Point defects in crystals that contain sulfur: distance to the site's neighbours and change in volume per atom

We calculated the distance to the site's neighbours and change in volume per atom of 12 point defects in crystals that contain sulfur. The method was rev-vdW-DF2, and the program was VASP 6.6.1.

| crystal | crystal structure | defect | mean distance to neighbours (Å) | change in volume (%) |
|---|---|---|---|---|
| Zn3In2S6 | P3m1 | Cu-doped, cell of 33 atoms | 2.31 | -0.529 |
| NbW3SeS7 | P3m1 | P-doped, cell of 36 atoms | 2.43 | -0.119 |
| MnPS3 | C2/m | Co-doped, cell of 30 atoms | 2.48 | -1.759 |
| WMo3Se7S | P3m1 | Ta-doped, cell of 36 atoms | 2.52 | 0.405 |
| W2Se3S | P3m1 | 8.33% As | 2.55 | -0.596 |
| Nb2WMoS8 | P-6m2 | Br-doped, cell of 36 atoms | 2.65 | 0.935 |
| PdPtSe2S2 | P-1 | 12.5% Br | 2.69 | 0.509 |
| MoSeS | P-3m1 | Te-doped, cell of 36 atoms | 2.70 | 1.113 |
| ZrSn3S8 | C2/m | 6.25% Sb | 2.72 | 5.790 |
| NbMoSe3S | P3m1 | In-doped, cell of 36 atoms | 2.77 | 2.073 |
| WMoSe2S2 | P3m1 | 12.5% Sb | 2.79 | 1.204 |
| Mo2Te3S | Imm2 | 16.7% Bi | 2.90 | 0.925 |

Sorting by change in volume per atom roughly sorts the crystals by distance to the site's neighbours as well. Where the change in volume per atom is larger, the distance to the site's neighbours is usually larger. ZrSn3S8 with 6.25% Sb and Mo2Te3S with 16.7% Bi run against this trend. ZrSn3S8 with 6.25% Sb has the larger change in volume per atom (5.790 % against 0.925 %). Yet its distance to the site's neighbours is smaller, at 2.72 Å against 2.90 Å. Cu-doped Zn3In2S6 and Co-doped MnPS3 likewise depart from the tendency. Of the two, Cu-doped Zn3In2S6 has the larger change in volume per atom (-0.529 % against -1.759 %). Its distance to the site's neighbours (2.31 Å) is still smaller than that of Co-doped MnPS3 (2.48 Å). Of all crystals listed, Mo2Te3S with 16.7% Bi has the largest distance to the site's neighbours (2.90 Å). Cu-doped Zn3In2S6 has the smallest distance to the site's neighbours (2.31 Å).